Young's modulus and transverse speed of sound of crystals of space group Pmm2

The Young's modulus and transverse speed of sound of 14 crystals of space group Pmm2 fill the table below. None of these numbers is measured. UPET computes them all with PET-OMat-S.

<table>
<tr><th>crystal</th><th>Young's modulus (GPa)</th><th>transverse speed of sound (km/s)</th></tr>
<tr><td>MnCoB4</td><td>408.9</td><td>5.39</td></tr>
<tr><td>CrRu6Mo</td><td>353.5</td><td>3.48</td></tr>
<tr><td>Co3Ni2Ru3</td><td>303.6</td><td>3.39</td></tr>
<tr><td>FeCo6Pd</td><td>224.7</td><td>3.08</td></tr>
<tr><td>TiAlNi6</td><td>176.2</td><td>2.93</td></tr>
<tr><td>Co6CuPd</td><td>199.3</td><td>2.85</td></tr>
<tr><td>ZrVSiGe</td><td>128.2</td><td>2.84</td></tr>
<tr><td>MnFeNi4Pt2</td><td>234.3</td><td>2.74</td></tr>
<tr><td>Co2NiPtSi4</td><td>164.4</td><td>2.73</td></tr>
<tr><td>MnFeNiPd</td><td>161.8</td><td>2.65</td></tr>
<tr><td>Fe2Ni3Pt3</td><td>213.4</td><td>2.48</td></tr>
<tr><td>AlInSbAs</td><td>66.7</td><td>2.35</td></tr>
<tr><td>Co4NiCu5Pt2</td><td>163.9</td><td>2.32</td></tr>
<tr><td>Hg4SeS3</td><td>44.6</td><td>1.51</td></tr>
</table>

The highest Young's modulus belongs to MnCoB4 (408.9 GPa) and the lowest to Hg4SeS3 (44.6 GPa). Crystals with a higher transverse speed of sound mostly have a higher Young's modulus as well. With a transverse speed of sound of 2.84 km/s, ZrVSiGe outranks Fe2Ni3Pt3 at 2.48 km/s. Its Young's modulus, however, comes out lower: 128.2 GPa for ZrVSiGe against 213.4 GPa for Fe2Ni3Pt3.